The table below lists formation energy and minimum optical phonon frequency for 8 crystals of space group P6_3/mmc. All values were calculated at the MACE-MPA-0 level with MACE.

| crystal | formation energy (eV/atom) | min. optical phonon at Γ (cm⁻¹) |
|---|---|---|
| AlInCu2O5 | -1.5458 | 29 |
| Zr4AlN3 | -1.3904 | 46 |
| ScAlO3 | -3.0346 | -95 |
| LiCuH2 | -0.0483 | -500 |
| GaAgO2 | -1.3755 | 48 |
| SrCuSb | -0.7075 | 65 |
| CsLiTe2 | -0.7177 | -28 |
| AgSi3 | 0.5467 | -59 |

Of the crystals listed, AgSi3 has the highest formation energy, at 0.5467 eV/atom, and ScAlO3 the lowest, at -3.0346 eV/atom. In these data the formation energy is not a useful indicator of the minimum optical phonon frequency. Splitting the table by whether the crystals contain aluminium gives mean formation energies of -1.9903 eV/atom for those 3 crystals and -0.4605 eV/atom for the others. Phonon frequencies are tabulated with imaginary values given a negative sign. Where a negative frequency appears, the structure is not stable in the form considered.